This exercise uses 20 crystals that contain calcium. Their density, band gap, formation energy and volume per atom come from calculations with PBE in VASP.

```
crystal	structure	density (g/cm³)	band gap (eV)	formation energy (eV/atom)	volume per atom (Å³)
BaCaMg2Zn2	Amm2	3.716	0.00	-0.128	26.6
Ca2MgPdPt	Imm2	5.924	0.00	-0.772	22.8
CaLa2Ti	P-3m1	4.671	0.00	0.290	32.5
CaAlCdSi2	P3m1	3.455	0.00	-0.120	22.7
BaCaLi2Zn2	Amm2	3.512	0.00	-0.102	25.4
CaGa4	C2/m	5.112	0.00	-0.365	20.7
Ca3LaPb8	P-4m2	7.703	0.00	-0.229	34.4
Ca2Sn	Pnma	3.437	0.00	-0.652	32.0
CaHgAs	P-62m	6.988	0.00	-0.616	25.0
CaTiCuO4	I4mm	4.565	0.00	-2.100	11.2
BaCa2PbSe	P4/mmm	4.341	0.00	-0.892	38.5
CaLaTi2O6	Fm-3m	5.102	0.00	-3.184	12.1
Ca6SiGeO2	Imm2	2.916	0.15	-1.524	21.2
Ca3BiP	P-6m2	3.247	0.17	-0.781	36.8
CaZnTe2	R-3m	5.264	0.36	-0.820	28.4
BaSr3Ca2Mo2O12	P-4m2	4.917	2.05	-2.664	14.6
Ca3ZrSn2O9	Cmmm	4.774	2.43	-2.449	13.7
Ca4SO3	Pm-3m	2.974	2.87	-2.545	16.8
BaCaLuAsO6	P4_2/mmc	6.623	3.09	-2.575	13.1
CaMg3F8	Pm-3m	3.257	6.09	-3.484	11.3
```

Is the density related to the band gap here? The table shows no clear link.